The table listed the minimum direct gaps of 13 crystals that contain oxygen, calculated with PBE in FLEUR. The column of mean atomic masses was obtained from the formulas, not from the calculations.

| crystal | structure | mean atomic mass (u) | minimum direct gap (eV) |
|---|---|---|---|
| HfO2 | Pnma | 70.16 | 3.45 |
| TiSnPb2O6 | Fm-3m | 67.70 | 2.56 |
| Ba2ZrHfO6 | Fm-3m | 64.04 | 3.38 |
| Hf3TiO8 | C2/m | 59.28 | 2.50 |
| Hf2GeO6 | Immm | 58.40 | 1.07 |
| Hf3SiO8 | C2/m | 57.63 | 2.77 |
| CeO2 | I4_1/amd | 57.37 | 1.74 |
| Ba2YNbO6 | Fm-3m | 55.25 | 3.03 |
| HfGeO4 | P-42_1m | 52.52 | 2.31 |
| Ga2O3 | P-3m1 | 37.49 | 2.47 |
| NaYO2 | R-3m | 35.97 | 4.27 |
| AlCuO2 | R-3m | 30.63 | 2.60 |
| ScAlO3 | R3c | 23.99 | 4.81 |

The minimum direct gap ranged from 1.07 eV for Hf2GeO6 to 4.81 eV for ScAlO3. No clear relation between the mean atomic mass and the minimum direct gap appeared in this table. The mean atomic mass was almost equal for Hf2GeO6 (58.40 u) and Hf3SiO8 (57.63 u), whereas the minimum direct gap was distinctly different (1.07 eV and 2.77 eV).